Calculated change in volume per atom, density of states near the Fermi level and distance to the site's neighbours of point defects in crystals that contain tin

Below are the change in volume per atom, density of states near the Fermi level and distance to the site's neighbours of 7 point defects in crystals that contain tin. These were computed, not measured. We used r2SCAN+rVV10 as run in the unnamed plane-wave code.

```
crystal	crystal structure	defect	change in volume (%)	DOS within 0.4 eV of the Fermi level (states/eV per atom)	mean distance to neighbours (Å)
CoCuSn4	P4/mmm	Fe-doped, cell of 24 atoms	-1.86	0.446	2.649
Nb4Sn3	I4/mmm	Al-doped, cell of 35 atoms	-0.82	0.530	3.131
CuSn	NiAs type	Ni-doped, cell of 32 atoms	-0.71	0.280	2.594
CoSn2	I4/mcm	6.25% Sb	0.14	0.477	3.127
Ir5Sn7	I4mm	Sb-doped, cell of 36 atoms	0.16	0.327	2.986
CuPd2Sn	P4/mmm	25% Pb	1.40	0.377	2.823
Sn	I4/mmm	12.5% Pb	2.43	0.520	3.314
```

A higher density of states near the Fermi level generally went with a larger distance to the site's neighbours. This was a tendency, not a strict rule. Fe-doped CoCuSn4 went against this. Its density of states near the Fermi level was higher than that of Sb-doped Ir5Sn7 (0.446 states/eV per atom against 0.327 states/eV per atom). Yet its distance to the site's neighbours was smaller: 2.649 Å against 2.986 Å. Among the crystals that contain copper, 3 in all, the distance to the site's neighbours averaged 2.689 Å. The remaining crystals averaged 3.139 Å.